Here are calculated values for 9 crystals that contain carbon, covering formation energy, effective hole mass and minimum direct gap, obtained with r2SCAN using VASP 6.6.1. The mean atomic mass given in the table is derived from the formula alone.

```
crystal            formation energy (eV/atom)  mean atomic mass (u)  hole mass (mₑ)  minimum direct gap (eV)
Cd2AgCCl (P4/mmm)                      0.1939                  76.0            0.45                    1.035
SrP2C (R-3m)                          -0.2038                  40.4            0.30                    1.173
Li2As2C (I4/mmm)                       0.0979                  35.1            0.28                    0.982
Sr2SiCN4 (C2/m)                       -0.8204                  33.9            1.32                    1.972
Zr2Si3C5 (P3m1)                       -0.1797                  32.7            0.47                    1.128
Si9C (I-4)                             0.0539                  26.5            0.34                    1.354
Si7GeC8 (R3m)                         -0.2687                  22.8            0.59                    3.201
Al2CO (R-3m)                          -1.4902                  20.5            0.62                    1.221
Li4TiCO6 (C2)                         -2.3789                  15.3            2.04                    4.705
```

Crystals with a larger minimum direct gap tend to have a lower formation energy, though the trend is not strict. This does not hold for Si9C and SrP2C: the minimum direct gap of Si9C is larger (1.354 eV compared with 1.173 eV), but its formation energy is higher, 0.0539 eV/atom against -0.2038 eV/atom. Likewise, the minimum direct gap of Si7GeC8 is larger than that of Al2CO (3.201 eV compared with 1.221 eV), although its formation energy (-0.2687 eV/atom) is higher than the -1.4902 eV/atom found for Al2CO.